## Point defects in crystals that contain tungsten: change in volume per atom and distance to the site's neighbours

The table lists the change in volume per atom and distance to the site's neighbours of 12 point defects in crystals that contain tungsten, all calculated with MACE-MPA-0 in MACE.

| crystal | crystal structure | defect | change in volume (%) | mean distance to neighbours (Å) |
|---|---|---|---|---|
| Al5W3 | Pmmm | 5% Cd | 1.3 | 2.87 |
| PtWMo2 | Amm2 | Ta-doped, cell of 32 atoms | 0.3 | 2.85 |
| Ta5W4Mo | P4/mmm | Zr-doped, cell of 40 atoms | 0.5 | 2.84 |
| ZrWN2 | P-6m2 | Mo-doped, cell of 32 atoms | 1.2 | 2.48 |
| WP2 | Cmc2_1 | Ge-doped, cell of 36 atoms | 0.7 | 2.28 |
| WB4 | Immm | Mo-doped, +1.5% biaxial strain in the (001) plane, cell of 30 atoms | 0.1 | 2.28 |
| TaW2N3 | Amm2 | 6.67% C, −1.5% biaxial strain in the (100) plane | −0.1 | 2.16 |
| HfTi2WO8 | Cmm2 | Mo-doped, cell of 24 atoms | 2.7 | 2.15 |
| Ti3W3C5 | Cm | V-doped, cell of 33 atoms | −0.6 | 2.10 |
| Zn6WTeN8 | Pm | 6.25% C | 0.5 | 2.04 |
| WO3 | Im-3 | 25% Nb | 1.8 | 1.98 |
| WMoB4 | R3m | 6.25% C | −1.3 | 1.70 |

At 2.87 Å, the distance to the site's neighbours of Al5W3 with 5% Cd is the largest in the table. At the other end stands WMoB4 with 6.25% C, whose distance to the site's neighbours of 1.70 Å is the smallest. Knowing the change in volume per atom of one of these crystals tells us little about its distance to the site's neighbours.